## Crystals of space group C2/m that contain nitrogen: density and effective hole mass

The table listed the density and effective hole mass of 9 crystals of space group C2/m that contain nitrogen, calculated with r2SCAN in the unnamed plane-wave code.

| crystal | density (g/cm³) | hole mass (mₑ) |
|---|---|---|
| Ca3ZrHf2N6 | 6.899 | 0.403 |
| Sc4In3N7 | 6.191 | 0.498 |
| Y2Sc2InN5 | 5.791 | 0.604 |
| Y6ScAlN8 | 5.524 | 0.402 |
| Sc4Ga3N7 | 5.458 | 0.543 |
| Sc5InN6 | 5.058 | 0.417 |
| Sc5GaN6 | 4.727 | 0.373 |
| YSc4N5 | 4.666 | 0.358 |
| Sc2AlN3 | 4.199 | 0.354 |

No crystal in the table exceeded Ca3ZrHf2N6 in density, which came to 6.899 g/cm³, and none fell below Sc2AlN3, at 4.199 g/cm³. The table showed a tendency for crystals of larger effective hole mass to have a higher density. The tendency did not hold for Sc4Ga3N7 and Ca3ZrHf2N6. With a larger effective hole mass (0.543 mₑ against 0.403 mₑ), Sc4Ga3N7 nevertheless had the lower density of the two (5.458 g/cm³ against 6.899 g/cm³).